The table lists the shear modulus, elastic constant C12 and volume per atom of 17 crystals that contain barium. I calculated all values with PET-MAD-S 1.6 in UPET.

\begin{tabular}{lrrrr}
\hline
crystal & structure & shear modulus (GPa) & C12 (GPa) & volume per atom (Å³) \\
\hline
Ba3Hf2Te7 & I4/mmm & 15.2 & 21.14 & 37.06 \\
BaSb2 & P6/mmm & 11.8 & 52.31 & 36.71 \\
Ba3SeS2 & P-6m2 & 22.3 & 27.38 & 34.12 \\
BaAlPb & P-6m2 & 24.3 & 24.14 & 33.82 \\
BaSrMg4Sb4 & P-3m1 & 25.8 & 21.57 & 31.37 \\
Ba2HfSe4 & I4/mmm & 25.4 & 18.48 & 31.13 \\
BaLaMg4 & F-43m & 18.4 & 18.76 & 31.11 \\
BaCd2As2 & P-3m1 & 27.5 & 26.40 & 27.68 \\
BaMo3Te3 & P6\_3/m & 24.6 & 28.38 & 26.60 \\
BaPbCl2F2 & R-3m & 8.3 & 37.56 & 25.79 \\
BaIn2AgIr & I4mm & 21.2 & 33.16 & 25.11 \\
BaZn2TeC & P3m1 & 27.6 & 41.44 & 22.18 \\
BaPd2GeP & P4mm & 39.8 & 44.66 & 20.34 \\
Ba3NiO4 & I4/mmm & 32.9 & 103.11 & 17.29 \\
Ba2TiO4 & I4/mmm & 62.1 & 73.55 & 15.26 \\
BaZrO3 & cubic perovskite & 99.1 & 72.50 & 14.84 \\
Ba2CaMoO6 & Fm-3m & 66.3 & 54.49 & 14.73 \\
\hline
\end{tabular}

Where the elastic constant C12 is higher, the volume per atom is mostly smaller. Against this trend, BaSb2 has a volume per atom of 36.71 Å³, which is larger than the 27.68 Å³ of BaCd2As2, although its elastic constant C12 of 52.31 GPa is higher than the 26.40 GPa of BaCd2As2. Averaged over the 4 crystals that contain oxygen, the elastic constant C12 is 75.91 GPa. For the rest it is 30.41 GPa.